Point defects in crystals that contain tin: maximum gap near the Fermi level and distance to the site's neighbours

The table below lists the maximum gap near the Fermi level and distance to the site's neighbours of 16 point defects in crystals that contain tin, all calculated with PBEsol in GPAW.

| crystal | crystal structure | defect | max. gap near the Fermi level (eV) | mean distance to neighbours (Å) |
|---|---|---|---|---|
| Si2GeSnO8 | Immm | 16.7% Al | 2.490 | 1.9123 |
| GeSnO4 | P-42_1m | Al-doped, cell of 24 atoms | 1.545 | 1.9385 |
| SnSiO4 | Cmmm | 6.25% F, +1% biaxial strain in the (001) plane | 1.290 | 1.9888 |
| GeSn3O8 | Immm | N-doped, cell of 24 atoms | 0.622 | 2.0604 |
| Si5SnC6 | Cm | Sb-doped, cell of 24 atoms | 0.884 | 2.0753 |
| Al4SnO8 | C2/m | Cl-doped, cell of 39 atoms | 3.007 | 2.4385 |
| SnS2 | Fd-3m | 12.5% Al | 0.835 | 2.4408 |
| GeSnS4 | – | 16.7% Al, sheet | 0.942 | 2.4502 |
| PtSnSe4 | – | 25% Al, sheet | 0.735 | 2.5620 |
| HfSn2SeS5 | – | 10% P, sheet | 0.522 | 2.5821 |
| Si5Sn | Imm2 | Sb-doped, cell of 30 atoms | 0.229 | 2.6019 |
| GeSn2Se5S | – | 16.7% In, sheet | 0.389 | 2.6956 |
| TiSn3S8 | R-3m | Bi-doped, cell of 24 atoms | 0.225 | 2.7038 |
| Sn2SeS3 | Imm2 | Cl-doped, cell of 24 atoms | 0.461 | 2.7702 |
| Sn3SeS5 | – | 20% I, sheet | 1.209 | 3.0635 |
| SnSb2Te4 | – | Tl-doped, sheet, cell of 28 atoms | 0.447 | 3.1662 |

As a rule of thumb, the distance to the site's neighbours runs against the maximum gap near the Fermi level here. A crystal whose maximum gap near the Fermi level is larger mostly has a distance to the site's neighbours that is smaller. The tendency does not hold everywhere. Compared with N-doped GeSn3O8, Sn3SeS5 with 20% I has a larger maximum gap near the Fermi level (1.209 eV against 0.622 eV) but a larger distance to the site's neighbours (3.0635 Å against 2.0604 Å).